## Calculated band gaps for crystals of space group Pm

The values in the following table, the band gaps of 8 crystals of space group Pm, were obtained from HSE06 calculations in PySCF 2.15.1. All structures had been relaxed with rev-vdW-DF2 before the properties were calculated with a different method. Unlike the other columns, the mean atomic mass is not calculated but taken from the chemical formula.

```
crystal	mean atomic mass (u)	band gap (eV)
Ge4SeS3	58	1.554
Ge3SnSe2S2	70	1.297
Ge3SnSe4	82	1.061
Ge2Sn2Se3S	81	0.955
Ge3SnTe2S2	82	0.869
Ge2Sn2TeSe3	93	0.837
Ge3SnTeSeS2	76	0.666
GeSnTeSe	99	0.491
```

Crystals with a larger band gap tend to have a lower mean atomic mass. Ge3SnSe4 and Ge3SnTeSeS2 provide a counterexample. The band gap of Ge3SnSe4 is larger (1.061 eV against 0.666 eV), but the mean atomic mass of Ge3SnSe4 is higher (82 u against 76 u).